Below are 6 crystals of two elements with their density, minimum optical phonon frequency, band gap and maximum zone-centre phonon frequency without LO shift. The values come from r2SCAN+rVV10 calculations run in the unnamed plane-wave code.

| crystal | density (g/cm³) | min. optical phonon at Γ (cm⁻¹) | band gap (eV) | max. phonon at Γ, no LO shift (cm⁻¹) |
|---|---|---|---|---|
| CaH2 (fluorite) | 1.778 | 696 | 0.5 | 980 |
| CoCl2 (CdI2 type) | 3.514 | 167 | 1.5 | 259 |
| CrCl3 (R-3) | 2.976 | 119 | 2.4 | 376 |
| PtTe2 (CdI2 type) | 10.013 | 107 | 0.0 | 170 |
| HfSe2 (P6_3/mmc) | 7.359 | 17 | 0.2 | 236 |
| InTe (P-6m2) | 5.626 | 17 | 0.8 | 206 |

- Among these crystals, CaH2 has the highest maximum zone-centre phonon frequency without LO shift (980 cm⁻¹) and PtTe2 the lowest maximum zone-centre phonon frequency without LO shift (170 cm⁻¹).
- In most pairs of crystals, the one with the higher density has the lower maximum zone-centre phonon frequency without LO shift.
- HfSe2 and InTe go against this. Although HfSe2 has the higher density of the two (7.359 g/cm³ and 5.626 g/cm³), its maximum zone-centre phonon frequency without LO shift of 236 cm⁻¹ is higher than the 206 cm⁻¹ of InTe.